Below, 10 films that contain indium are listed together with their mean nearest-neighbour distance and surface energy. All values were computed in MACE with MACE-MPA-0.

| crystal | crystal structure | film | mean nearest-neighbour distance (Å) | surface energy (J/m²) |
|---|---|---|---|---|
| InN(10-10) | wurtzite | 9.3 Å | 2.134 | 1.2 |
| Sc2InN3(100) | C2/m | 6.8 Å | 2.239 | 1.0 |
| Al2GaInP4(010) | Cm | 9.8 Å | 2.372 | 0.7 |
| AlInAsP(11-20) | R3m | 8.2 Å | 2.444 | 0.5 |
| AlGaInAs3(100) | Imm2 | 6.2 Å | 2.498 | 0.5 |
| Ga3InSbAs3(010) | Cm | 10.4 Å | 2.523 | 0.5 |
| GaIn2SbAs2(100) | Imm2 | 6.5 Å | 2.565 | 0.5 |
| InAs(110) | zinc blende | 6.6 Å | 2.645 | 0.5 |
| GaIn3Te2Se2(100) | C2 | 8.2 Å | 2.679 | 0.1 |
| GaIn2Sb3(010) | Imm2 | 13.8 Å | 2.755 | 0.4 |

A larger mean nearest-neighbour distance is, for most entries, accompanied by a lower surface energy. This does not apply to every pair. GaIn2Sb3(010) has a larger mean nearest-neighbour distance than GaIn3Te2Se2(100) (2.755 Å and 2.679 Å) and nevertheless a higher surface energy (0.4 J/m² and 0.1 J/m²). Among these crystals, InN(10-10) has the highest surface energy (1.2 J/m²) and GaIn3Te2Se2(100) the lowest surface energy (0.1 J/m²). Separating the 6 crystals that contain gallium from the others gives mean surface energies of 0.5 J/m² and 0.8 J/m², respectively.